For 18 crystals of the Cu3Au type that contain platinum, the lattice parameter a, Young's modulus, longitudinal speed of sound and Debye temperature were calculated with r2SCAN, using VASP, and are collected in the table below.

```
crystal,a (Å),Young's modulus (GPa),longitudinal speed of sound (km/s),elastic Debye temperature (K)
PtRu3,3.8228,502,6.327,506.78
TiPt3,3.9236,309,4.903,351.54
ZrPt3,4.0245,293,4.779,335.80
AlPt3,3.8906,271,4.731,331.81
Pt3Ru,3.9039,296,4.776,327.30
ScPt3,3.9838,262,4.621,326.72
MnPt3,3.9112,254,4.486,315.01
Cu3Pt,3.6879,161,4.574,310.81
FePt3,3.8908,238,4.498,302.18
InPt3,4.0183,193,4.201,264.06
AgPt3,3.9721,185,4.134,257.62
Pt3Sn,4.0293,182,4.181,255.36
Pt3Ge,3.9364,145,4.087,231.64
Ag3Pt,4.0547,106,3.822,227.48
AuPt3,3.9860,152,3.903,218.51
Pt3Pb,4.0976,130,3.661,203.80
ThPt3,4.2192,129,3.733,203.32
Au3Pt,4.0785,57,3.268,133.13
```

Of the crystals in the table, PtRu3 has the highest Young's modulus (502 GPa) and Au3Pt has the lowest Young's modulus (57 GPa). On the whole, the Debye temperature and the Young's modulus rise together: where the Debye temperature is higher, the Young's modulus is mostly higher too.

An exception can be seen in Cu3Pt and InPt3. With a Debye temperature of 310.81 K against 264.06 K, Cu3Pt has the higher Debye temperature, and still its Young's modulus is lower: 161 GPa against 193 GPa for InPt3. The Young's modulus drops steadily down the group, as the series Cu3Pt 161 GPa, Ag3Pt 106 GPa, Au3Pt 57 GPa shows.